The table lists the maximum atomic spin moment and mean nearest-neighbour distance of 17 films that contain nickel. All values were calculated with PBEsol in GPAW.

```json
[
  {"crystal": "NiAu2(110)", "crystal structure": "–", "film": "9 Å, Ni at the surface", "max. spin moment of an atom (μB)": 0.6, "mean nearest-neighbour distance (Å)": 2.521},
  {"crystal": "FeNi2Pt(110)", "crystal structure": "Pmmm", "film": "8.4 Å", "max. spin moment of an atom (μB)": 3.0, "mean nearest-neighbour distance (Å)": 2.484},
  {"crystal": "Fe3Ni3Ge2(111)", "crystal structure": "–", "film": "8 Å, Ni at the surface", "max. spin moment of an atom (μB)": 2.1, "mean nearest-neighbour distance (Å)": 2.482},
  {"crystal": "MnInNi2(110)", "crystal structure": "Heusler", "film": "4.2 Å", "max. spin moment of an atom (μB)": 3.6, "mean nearest-neighbour distance (Å)": 2.470},
  {"crystal": "MnNi(110)", "crystal structure": "CsCl type", "film": "16.3 Å", "max. spin moment of an atom (μB)": 3.6, "mean nearest-neighbour distance (Å)": 2.459},
  {"crystal": "NiCu(001)", "crystal structure": "P4/nmm", "film": "7.0 Å", "max. spin moment of an atom (μB)": 0.4, "mean nearest-neighbour distance (Å)": 2.451},
  {"crystal": "FeNi(110)", "crystal structure": "P4/mmm", "film": "5.2 Å", "max. spin moment of an atom (μB)": 2.9, "mean nearest-neighbour distance (Å)": 2.448},
  {"crystal": "CoNi2CuPt(001)", "crystal structure": "–", "film": "12 Å, Pt at the surface", "max. spin moment of an atom (μB)": 1.7, "mean nearest-neighbour distance (Å)": 2.444},
  {"crystal": "CoNi2(0001)", "crystal structure": "P-3m1", "film": "18.0 Å", "max. spin moment of an atom (μB)": 1.8, "mean nearest-neighbour distance (Å)": 2.437},
  {"crystal": "CoNi(0001)", "crystal structure": "–", "film": "8 Å, Ni at the surface", "max. spin moment of an atom (μB)": 1.7, "mean nearest-neighbour distance (Å)": 2.423},
  {"crystal": "MnNi3(111)", "crystal structure": "Cu3Au type", "film": "4.0 Å", "max. spin moment of an atom (μB)": 3.4, "mean nearest-neighbour distance (Å)": 2.422},
  {"crystal": "Fe3Ni(010)", "crystal structure": "Cmmm", "film": "5.8 Å", "max. spin moment of an atom (μB)": 2.7, "mean nearest-neighbour distance (Å)": 2.413},
  {"crystal": "Ni2Cu(100)", "crystal structure": "I4/mmm", "film": "3.7 Å", "max. spin moment of an atom (μB)": 0.8, "mean nearest-neighbour distance (Å)": 2.351},
  {"crystal": "FeNiAs2(11-20)", "crystal structure": "–", "film": "7 Å, Fe at the surface", "max. spin moment of an atom (μB)": 1.5, "mean nearest-neighbour distance (Å)": 2.347},
  {"crystal": "BeCoNiGe(110)", "crystal structure": "F-43m", "film": "7.7 Å", "max. spin moment of an atom (μB)": 0.0, "mean nearest-neighbour distance (Å)": 2.297},
  {"crystal": "FeNiF4(010)", "crystal structure": "Cmmm", "film": "13.4 Å", "max. spin moment of an atom (μB)": 3.8, "mean nearest-neighbour distance (Å)": 2.009},
  {"crystal": "FeNiB2(010)", "crystal structure": "P2_1/m", "film": "6.0 Å", "max. spin moment of an atom (μB)": 1.3, "mean nearest-neighbour distance (Å)": 1.918}
]
```

The maximum atomic spin moment ranges from 0.0 μB for BeCoNiGe(110) to 3.8 μB for FeNiF4(010). The maximum atomic spin moment and the mean nearest-neighbour distance show no clear relation in this table. Crystals that contain manganese (3 of them) have a mean maximum atomic spin moment of 3.5 μB, compared with 1.7 μB for the others.